## Calculated bulk modulus, shear modulus and density for crystals of three elements

Here are 13 crystals of three elements. The bulk modulus, shear modulus and density in each row come from PET-OMAD-S calculations run in UPET.

| crystal | structure | bulk modulus (GPa) | shear modulus (GPa) | density (g/cm³) |
|---|---|---|---|---|
| Ti3GaN4 | Pm-3m | 313 | 182 | 5.970 |
| TaNb5N6 | P-62m | 298 | 174 | 9.664 |
| Nb4W2C3 | C2/m | 227 | 69 | 10.781 |
| Nb2SiN | P4/mmm | 199 | 82 | 6.908 |
| Nb4Si3C | Pm-3m | 178 | 73 | 6.394 |
| HfInCu2 | Heusler | 126 | 48 | 11.075 |
| LiGa2Ru | Heusler | 118 | 37 | 7.680 |
| CdCu2Ag | P4/mmm | 117 | 37 | 9.825 |
| SrOs4Sb12 | Im-3 | 92 | 43 | 9.448 |
| CuAu2Sn3 | Cmc2_1 | 83 | 24 | 10.669 |
| AlIn4P5 | Cm | 68 | 32 | 4.383 |
| Sc4Bi3Sb | Pm-3m | 63 | 36 | 7.507 |
| K4HBr3 | Pm-3m | 15 | 9 | 2.466 |

Sorting by bulk modulus does not bring the density into any clear order. If we group by whether the crystals contain copper, the 3 that do average 10.523 g/cm³ in density, and the others 7.120 g/cm³. The density ranges from 2.466 g/cm³ for K4HBr3 up to 11.075 g/cm³ for HfInCu2.